Listed below are 7 crystals of space group F-43m that contain silver together with their elastic constant C12, lattice parameter a and maximum zone-centre phonon frequency without LO shift. These quantities were computed with EAM, and the calculations were run in LAMMPS.

| crystal | C12 (GPa) | a (Å) | max. phonon at Γ, no LO shift (cm⁻¹) |
|---|---|---|---|
| ZrAg5 | 88 | 7.595 | 278.6 |
| TiCu4Ag | 91 | 6.929 | 356.7 |
| FeCoAgPb | 118 | 6.493 | 164.3 |
| AlCuAgPt | 91 | 6.181 | 219.8 |
| AlCu2Ag | 108 | 6.153 | 231.3 |
| AlNiCuAg | 111 | 6.120 | 243.3 |
| NiCu2Ag | 146 | 6.003 | 213.3 |

Crystals with a higher elastic constant C12 generally have a lower maximum zone-centre phonon frequency without LO shift, although the relation is not strict. A counterexample is provided by AlNiCuAg and AlCuAgPt. With an elastic constant C12 of 111 GPa, AlNiCuAg exceeds the 91 GPa of AlCuAgPt in this respect, yet its maximum zone-centre phonon frequency without LO shift is higher: 243.3 cm⁻¹, as opposed to 219.8 cm⁻¹ for AlCuAgPt.

Whether each of these crystals can be made is not settled by calculations of this type, and some have so far been described only on paper.